Listed are 8 nitrogen vacancies with their maximum gap near the Fermi level, outward shift of the neighbours, maximum atomic spin moment and maximum shift of a host atom, as calculated in VASP with PBE.

| crystal | crystal structure | defect | max. gap near the Fermi level (eV) | mean outward shift of neighbours (Å) | max. spin moment of an atom (μB) | max. shift of a host atom (Å) |
|---|---|---|---|---|---|---|
| Si3Ge3N8 | Pm | N vacancy (site 2 of 8), cell of 27 atoms | 1.094 | -0.06 | 0.13 | 0.45 |
| AlBN2 | Cm | N vacancy (site 3 of 4), −0.5% biaxial strain in the (001) plane, cell of 31 atoms | 1.344 | 0.16 | 0.15 | 0.62 |
| Si4SN4O | Cm | N vacancy (site 1 of 2), cell of 29 atoms | 1.401 | -0.08 | 0.14 | 0.32 |
| Si2CN4 | Aea2 | N vacancy (3-fold site), cell of 27 atoms | 1.433 | -0.06 | 0.17 | 0.50 |
| AlGa2N3 | I-4m2 | N vacancy (next to 4 Ga), cell of 29 atoms | 1.914 | -0.07 | 0.08 | 0.13 |
| MgSiN2 | Pna2_1 | N vacancy (site 2 of 2), cell of 31 atoms | 2.007 | 0.02 | 0.14 | 0.12 |
| GaAlN2 | Cm | N vacancy (site 5 of 6), cell of 35 atoms | 2.313 | -0.04 | 0.17 | 0.14 |
| Al5GaN6 | Cm | N vacancy (site 6 of 6), cell of 35 atoms | 2.550 | -0.03 | 0.18 | 0.08 |

A tendency showed between maximum shift of a host atom and maximum gap near the Fermi level: as one rose, the other mostly fell. The N vacancy in AlBN2 and the N vacancy in Si3Ge3N8 did not fit the tendency. The N vacancy in AlBN2 had the larger maximum shift of a host atom, 0.62 Å against 0.45 Å, and still the larger maximum gap near the Fermi level, 1.344 eV against 1.094 eV. A mean maximum shift of a host atom of 0.12 Å was found for the 3 crystals that contain gallium, and of 0.40 Å for the others.